Films that contain iodine and their calculated electron affinity and band gap

Here we collect 11 films that contain iodine together with their electron affinity and band gap. Every value was calculated with HSE06@PBE, using GPAW 26.7.0. The atomic positions and cell shapes come from an earlier relaxation with PBEsol.

```
crystal	crystal structure	film	electron affinity (eV)	band gap (eV)
Cs2SnI4Br2(110)	Imm2	6.6 Å	4.7	1.588
Ca2IN(11-20)	R-3m	3.8 Å	1.8	2.270
CsRbSiI5Br(010)	Imm2	4.0 Å	4.2	1.853
Zn2AsI(11-20)	P3m1	6.2 Å	3.3	2.534
CsPbI3(010)	Pnma	4.8 Å	2.6	3.870
PtI2(001)	P2_1/c	13.4 Å	5.2	1.209
CsTlICl(110)	P4mm	6.8 Å	1.3	4.001
K2Tl3I5(110)	–	15 Å, K at the surface	2.9	2.399
KInI2(010)	–	12 Å, K at the surface	1.9	1.809
Sn2IF3(110)	Cmcm	8.1 Å	2.5	3.497
CsI(110)	rock salt	8.1 Å	1.5	4.195
```

Of all the crystals in the table, CsI(110) has the largest band gap, 4.195 eV, and PtI2(001) the smallest, 1.209 eV. The band gap and the electron affinity tend to move in opposite directions: crystals with a larger band gap usually have a smaller electron affinity. Zn2AsI(11-20) and KInI2(010) go against this. Although Zn2AsI(11-20) has the larger band gap of the two (2.534 eV and 1.809 eV), its electron affinity of 3.3 eV is larger than the 1.9 eV of KInI2(010).